Table lists 9 crystals of space group Pm-3m that contain carbon with density and lattice parameter a, calculated with PET-MAD-S 1.6 in UPET.

```
crystal,density (g/cm³),a (Å)
Sc3GaC,4.1,4.4563
Sc3InC,4.6,4.5398
Sc3AlC,3.2,4.4994
Nb3WC4,9.6,4.4598
Ti3TaC4,7.4,4.3758
Lu3InC,10.2,4.7414
Hf3NbC4,11.6,4.5924
La3InC,6.4,5.2068
Y3InC,5.5,4.9155
```

Lattice parameter a and density show no consistent trend here. Sc3InC 4.5398 Å, Y3InC 4.9155 Å, La3InC 5.2068 Å. Lattice parameter a increases with each step down the group. Pair Sc3GaC/Nb3WC4. Lattice parameter a: 4.4563 Å/4.4598 Å, nearly equal. Density: 4.1 g/cm³/9.6 g/cm³, clearly apart. Averaged over the 4 crystals that contain indium, the lattice parameter a is 4.8509 Å. Over the rest it is 4.4767 Å.